## Crystals that contain oxygen: maximum atomic spin moments

Here we have 11 crystals that contain oxygen, and the table gives their maximum atomic spin moments as we calculate them with LDA in FLEUR MaX-R8.1. Before these calculations, we relax the crystal structures with a different method, PBEsol. Unlike the other columns, the mean atomic mass follows from the formula rather than from the calculations.

```
crystal,max. spin moment of an atom (μB),mean atomic mass (u)
HfTiNb2O8 (Cmm2),0.00,45.0
Ti3VO6 (R3),1.18,29.1
BaSrNiWO6 (F-43m),1.58,56.3
VCrO4 (Cmmm),2.00,27.8
TiMnPb2O6 (Fm-3m),2.39,61.3
Ba2TaFeO6 (Fm-3m),3.83,60.7
MnSnO3 (R-3),4.06,44.3
SmNiO3 (cubic perovskite),5.16,51.4
Gd2Se2O (Pnma),6.87,97.7
GdOF (R-3m),6.89,64.1
Gd2O3 (P6/mmm),6.90,72.5
```

The table shows a clear tendency. Crystals whose maximum atomic spin moment is larger mostly have a mean atomic mass that is higher too. Take VCrO4 and HfTiNb2O8. The maximum atomic spin moment of VCrO4 is larger, 2.00 μB against 0.00 μB, but its mean atomic mass, 27.8 u, is lower than that of HfTiNb2O8, 45.0 u.